Calculations with PET-OMat-S in UPET 0.3.1 supplied the Young's modulus, elastic constant C12 and elastic constant C13 shown below for 11 crystals that contain nickel.

```json
[
  {"crystal": "Ni4HgGe", "structure": "P-6m2", "Young's modulus (GPa)": 58.18, "C12 (GPa)": 193, "C13 (GPa)": 82},
  {"crystal": "NiHg2", "structure": "P4/mmm", "Young's modulus (GPa)": 78.12, "C12 (GPa)": 29, "C13 (GPa)": 57},
  {"crystal": "AlNiCu", "structure": "I4mm", "Young's modulus (GPa)": 109.49, "C12 (GPa)": 154, "C13 (GPa)": 132},
  {"crystal": "Co2Ni2Ag", "structure": "R-3m", "Young's modulus (GPa)": 173.34, "C12 (GPa)": 133, "C13 (GPa)": 85},
  {"crystal": "Hf2NiPtGe2", "structure": "P-4m2", "Young's modulus (GPa)": 177.63, "C12 (GPa)": 84, "C13 (GPa)": 107},
  {"crystal": "ThNi2Si2", "structure": "I4/mmm", "Young's modulus (GPa)": 187.35, "C12 (GPa)": 94, "C13 (GPa)": 109},
  {"crystal": "Fe2Co2Ni3", "structure": "I4mm", "Young's modulus (GPa)": 197.62, "C12 (GPa)": 45, "C13 (GPa)": 125},
  {"crystal": "CoNi2Pd2", "structure": "R3m", "Young's modulus (GPa)": 200.49, "C12 (GPa)": 132, "C13 (GPa)": 109},
  {"crystal": "FeCo4Ni4", "structure": "I4/mmm", "Young's modulus (GPa)": 223.65, "C12 (GPa)": 65, "C13 (GPa)": 151},
  {"crystal": "Mn3Ni8Pt", "structure": "P4/mmm", "Young's modulus (GPa)": 233.40, "C12 (GPa)": 131, "C13 (GPa)": 134},
  {"crystal": "FeCo4Ni3", "structure": "P-4m2", "Young's modulus (GPa)": 237.35, "C12 (GPa)": 136, "C13 (GPa)": 153}
]
```

The elastic constant C12 ranges from 29 GPa for NiHg2 to 193 GPa for Ni4HgGe. The Young's modulus and the elastic constant C12 show no clear relation in this table.